## Effective electron mass and band gap computed for crystals of space group Pm

What follows are calculated effective electron mass and band gap for 8 crystals of space group Pm. I did the calculations in VASP 6.6.1 at the SCAN level. The atomic positions and cells were taken from a prior PBE relaxation. I added the mean atomic mass for comparison, but it comes straight from the formula rather than from the calculations.

\begin{tabular}{lrrr}
\hline
crystal & electron mass (mₑ) & band gap (eV) & mean atomic mass (u) \\
\hline
LaLu2YO6 & 0.570 & 3.99 & 67.4 \\
BeCd2HgS4 & 0.168 & 1.29 & 70.3 \\
BeCd2HgSe4 & 0.092 & 0.74 & 93.8 \\
Cs2SnPbBr3Cl3 & 0.232 & 1.66 & 93.8 \\
LaYAl2O6 & 0.519 & 2.69 & 37.8 \\
Ta3SbO10 & 0.596 & 1.43 & 58.9 \\
Al2In2CdHgO8 & 0.218 & 0.82 & 51.8 \\
Si7SnC8 & 0.349 & 1.81 & 25.7 \\
\hline
\end{tabular}

As far as I can see, effective electron mass and band gap tend to rise together here. An exception I noticed is Ta3SbO10: its effective electron mass of 0.596 mₑ is above the 0.519 mₑ of LaYAl2O6, but its band gap, 1.43 eV, is smaller than the 2.69 eV I get for LaYAl2O6. Of all the crystals here, LaLu2YO6 has the largest band gap, 3.99 eV, and BeCd2HgSe4 the smallest band gap, 0.74 eV. I averaged the band gap separately: 0.95 eV for the 3 crystals that contain cadmium, and 2.32 eV for the rest.